## Density of states near the Fermi level and maximum atomic spin moment of iron-doped crystals

For each of 8 iron-doped crystals, the table gives the density of states near the Fermi level and maximum atomic spin moment as calculated with r2SCAN+rVV10 in the unnamed plane-wave code. Structures come from an earlier relaxation with r2SCAN.

```
crystal,crystal structure,defect,DOS within 0.4 eV of the Fermi level (states/eV per atom),max. spin moment of an atom (μB)
Rh3Si2,P-3m1,"Fe-doped, cell of 30 atoms",0.24,1.964
Mn3N2,I4/mmm,"Fe-doped, cell of 40 atoms",0.33,3.565
ThWB4,Cmmm,"Fe-doped, cell of 24 atoms",0.24,2.742
Ba4LaRu3O12,C2/m,"Fe-doped, cell of 40 atoms",0.23,1.620
Ni8Ge,I4/mmm,"Fe-doped, cell of 27 atoms",0.99,3.100
Ni9Sn2Sb,P4/mmm,"Fe-doped, cell of 48 atoms",0.62,2.786
MnNi3,Cu3Au type,"Fe-doped, cell of 32 atoms",0.63,3.625
Cu3Sn,P6_3/mmc,"Fe-doped, cell of 24 atoms",0.31,3.213
```

Fe-doped Ni8Ge has the highest density of states near the Fermi level (0.99 states/eV per atom), while Fe-doped Ba4LaRu3O12 has the lowest density of states near the Fermi level (0.23 states/eV per atom). As a tendency, a higher density of states near the Fermi level goes with a larger maximum atomic spin moment. Compare Fe-doped Ni8Ge with Fe-doped Mn3N2: the density of states near the Fermi level is 0.99 states/eV per atom against 0.33 states/eV per atom, so higher for Fe-doped Ni8Ge, while the maximum atomic spin moment of Fe-doped Ni8Ge is smaller, 3.100 μB against 3.565 μB.